The minimum direct gaps of 12 crystals that contain oxygen were calculated with MS2 in GPAW and are listed below. All structures were first relaxed with PBE. The mean atomic mass is not a calculated result. It follows from the formula.

\begin{tabular}{lrrr}
\hline
crystal & structure & minimum direct gap (eV) & mean atomic mass (u) \\
\hline
AlPO4 & I-4 & 6.1 & 20.33 \\
HfO2 & rutile & 4.1 & 70.16 \\
Ta2PbO6 & R3 & 3.4 & 73.90 \\
KIO4 & I4\_1/a & 3.2 & 38.33 \\
Nb2PbO6 & R3 & 3.0 & 54.33 \\
Pb2ClOF & Cmme & 2.7 & 96.97 \\
PbSb2O6 & R-3m & 2.5 & 60.75 \\
Al2GaInO6 & P-6m2 & 2.1 & 33.45 \\
SnO2 & I4\_1/amd & 2.0 & 50.24 \\
RbAu3O2 & P-3m1 & 2.0 & 118.06 \\
SrAl2SnO6 & R32 & 1.0 & 35.63 \\
Sr2PtSeO6 & I4/m & 0.4 & 54.53 \\
\hline
\end{tabular}

The minimum direct gap is largest for AlPO4 (6.1 eV) and smallest for Sr2PtSeO6 (0.4 eV). The minimum direct gap does not follow the mean atomic mass in any clear way. Nb2PbO6 and Sr2PtSeO6 have nearly the same mean atomic mass (54.33 u and 54.53 u) but clearly different minimum direct gaps: 3.0 eV and 0.4 eV.